## Density, band gap and volume per atom across crystals that contain sulfur

Here are 11 crystals that contain sulfur with their density, band gap and volume per atom. The values come from CAM-B3LYP calculations run in VASP 6.6.1.

| crystal | density (g/cm³) | band gap (eV) | volume per atom (Å³) |
|---|---|---|---|
| AlAgS2 (P3m1) | 4.43 | 5.66 | 18.6 |
| LiInS2 (R-3m) | 4.12 | 5.47 | 18.7 |
| Zn2AlAgS4 (I-42m) | 3.94 | 5.81 | 20.8 |
| TiZnCu2Se2S2 (Fmm2) | 4.57 | 4.08 | 21.0 |
| ZnCu2SnSe2S2 (Fmm2) | 5.04 | 3.53 | 22.0 |
| ZnAlCdAgS4 (I-4) | 4.14 | 5.48 | 22.1 |
| AlCd2AgS4 (I-42m) | 4.29 | 5.21 | 23.6 |
| HgS (zinc blende) | 7.36 | 2.69 | 26.2 |
| Hg3PbS4 (P-43m) | 6.82 | 3.52 | 28.5 |
| HgPbS2 (P-4m2) | 6.31 | 3.71 | 31.1 |
| PbS (zinc blende) | 5.42 | 3.71 | 36.7 |

Of all the crystals here, AlAgS2 has the smallest volume per atom, 18.6 Å³, and PbS the largest, 36.7 Å³. On the whole, volume per atom goes up with density: where the density is higher, the volume per atom tends to be larger too. HgS and PbS go against this. HgS has the higher density of the two (7.36 g/cm³ against 5.42 g/cm³), yet its volume per atom is smaller: 26.2 Å³ against 36.7 Å³. To get the density in g/cm³, divide the mean atomic mass (u) by the volume per atom (Å³) and multiply by 1.6605.